## Calculated longitudinal speed of sound and Poisson's ratio of crystals that contain nitrogen

The table below lists the longitudinal speed of sound and Poisson's ratio of 12 crystals that contain nitrogen, as calculated with PBEsol in CP2K. The column of mean atomic masses is derived from the formulas and not from the calculations.

```
crystal            mean atomic mass (u)  longitudinal speed of sound (km/s)  Poisson's ratio
RbN3 (R-3m)                          32                                 3.0             0.38
In2AsN (P-4m2)                       80                                 4.3             0.36
CdGeSbN (P3m1)                       80                                 3.9             0.35
YInN2 (R-3m)                         58                                 6.3             0.29
TaPbNO2 (P4/mmm)                     87                                 5.8             0.27
Al2GaN3 (P3m1)                       28                                 9.0             0.25
AlN (P6_3/mmc)                       20                                10.3             0.25
AlN (wurtzite)                       20                                10.4             0.24
YInN2 (P4/mmm)                       58                                 6.6             0.24
BaTaNO2 (P4/mmm)                     73                                 6.6             0.22
Ca6SiGeN2 (Fm-3m)                    37                                 6.4             0.22
AlN (NiAs type)                      20                                11.0             0.20
```

- A general tendency may be observed here: the higher the longitudinal speed of sound, the lower, as a rule, the Poisson's ratio.
- Consider, as a counterexample, AlN (P6_3/mmc) and Ca6SiGeN2. The longitudinal speed of sound is 10.3 km/s for AlN (P6_3/mmc) and 6.4 km/s for Ca6SiGeN2, whereas the Poisson's ratio is 0.25 and 0.22, so the Poisson's ratio of AlN (P6_3/mmc) is higher despite its higher longitudinal speed of sound.
- If we separate the 4 crystals that contain aluminium from the rest, we find a mean longitudinal speed of sound of 10.2 km/s for them and of 5.4 km/s for the others.

Calculations such as these cannot tell us whether every crystal listed can actually be made, and some are known only on paper.